The table below lists the volume per atom, longitudinal speed of sound, bulk modulus and Debye temperature of 11 crystals of space group Fd-3m, all calculated with PBEsol in the unnamed code.

```
crystal   volume per atom (Å³)  longitudinal speed of sound (km/s)  bulk modulus (GPa)  elastic Debye temperature (K)
Co3O4                    9.057                                7.40                 236                          579.5
NbCrN2                   9.489                                7.81                 302                          626.1
Si2Sb2O7                10.473                                7.66                 222                          608.3
Lu2Mn2O7                10.561                                6.78                 218                          573.4
Lu2Ti2O7                11.239                                6.80                 205                          556.7
Lu2Sn2O7                12.380                                6.08                 184                          486.9
Lu2Hf2O7                12.508                                5.62                 182                          448.9
Lu2Zr2O7                12.591                                6.24                 179                          492.1
Hf2Sb2O7                13.289                                5.73                 163                          432.8
Sr2NF                   18.433                                4.90                  62                          355.9
RbIn                    33.781                                2.34                  16                          132.5
```

Crystals with a higher bulk modulus mostly have a smaller volume per atom. NbCrN2 and Co3O4 go against this. Although NbCrN2 has the higher bulk modulus of the two, 302 GPa against 236 GPa, its volume per atom is larger, 9.489 Å³ against 9.057 Å³.